A table of titanium vacancies with their maximum shift of a host atom, outward shift of the neighbours and defect formation energy

Each row is one of 11 titanium vacancies. The maximum shift of a host atom, outward shift of the neighbours and defect formation energy come from calculations with LDA. The program was CP2K 2026.2.

```
crystal,crystal structure,defect,max. shift of a host atom (Å),mean outward shift of neighbours (Å),defect formation energy (eV)
TiSi2O6,C222,"Ti vacancy, cell of 35 atoms",0.220,-0.176,17.57
TiO2,Fd-3m,"Ti vacancy, cell of 23 atoms",0.069,-0.069,8.53
TiSeS,P3m1,"Ti vacancy, cell of 26 atoms",0.115,0.033,6.19
Ti2SeS3,P3m1,"Ti vacancy (next to 6 S), cell of 23 atoms",0.462,-0.373,5.73
TiSe2,CdI2 type,"Ti vacancy, cell of 26 atoms",0.047,0.005,5.65
TiSnSe4,P-3m1,"Ti vacancy, cell of 23 atoms",0.636,-0.080,5.17
TiMoSe4,P-6m2,"Ti vacancy, cell of 23 atoms",0.059,0.019,4.82
TiSnTe2S2,P3m1,"Ti vacancy, cell of 23 atoms",0.295,0.032,4.14
TiSnTe4,P2/m,"Ti vacancy, cell of 23 atoms",0.578,0.063,3.33
TiS2,CdI2 type,"Ti vacancy, +3% biaxial strain in the (0001) plane, cell of 26 atoms",0.105,0.017,2.80
TiMoTe2Se2,P-6m2,"Ti vacancy, cell of 23 atoms",0.041,0.020,2.25
```

Of all the crystals here, the Ti vacancy in TiSnSe4 has the largest maximum shift of a host atom: 0.636 Å. At the other end sits the Ti vacancy in TiMoTe2Se2, with 0.041 Å. Knowing the defect formation energy of a crystal here does not help to guess its maximum shift of a host atom. A near match in defect formation energy (5.73 eV for the Ti vacancy in Ti2SeS3, 5.65 eV for the Ti vacancy in TiSe2) does not mean a near match in maximum shift of a host atom. Here it is 0.462 Å against 0.047 Å.

Each defect carries no charge. The energies assume atoms are exchanged with the pure elements.